# Crystals that contain phosphorus and their calculated band gap and effective hole mass

Calculations with r2SCAN in Quantum ESPRESSO supply the band gap and effective hole mass of 12 crystals that contain phosphorus, and these values make up the table below. Before these calculations, the structures were relaxed with a different method, PBEsol. The column of mean atomic masses is derived from the formulas and not from the calculations.

| crystal | structure | band gap (eV) | mean atomic mass (u) | hole mass (mₑ) |
|---|---|---|---|---|
| BaPO3 | P2_1/c | 5.761 | 43.26 | 3.026 |
| BaPS3 | P2_1/c | 3.472 | 52.90 | 1.311 |
| TaVP2O10 | Amm2 | 2.201 | 32.42 | 1.253 |
| Sr3PCl3 | Pm-3m | 1.940 | 57.17 | 0.446 |
| AlP | zinc blende | 1.900 | 28.98 | 0.359 |
| B4PN3 | P-43m | 1.885 | 14.53 | 0.404 |
| NaCaP | P-62m | 1.738 | 31.35 | 0.532 |
| Mg3P2 | P-3m1 | 1.617 | 26.97 | 0.334 |
| BaMg2P2 | P-3m1 | 1.501 | 49.58 | 0.374 |
| BP | zinc blende | 1.402 | 20.89 | 0.260 |
| CaCd2P2 | P-3m1 | 1.288 | 65.37 | 0.207 |
| Li3P | P6_3/mmc | 1.066 | 12.95 | 0.672 |

The largest band gap in the table belongs to BaPO3 (5.761 eV), the smallest to Li3P (1.066 eV). A larger effective hole mass is generally accompanied by a larger band gap in this table. One exception is Li3P. Its effective hole mass of 0.672 mₑ exceeds the 0.359 mₑ of AlP, while its band gap, at 1.066 eV, is smaller than that of AlP, at 1.900 eV. Grouping the table, we obtain a mean band gap of 3.578 eV for the 3 crystals that contain barium and of 1.671 eV for all others.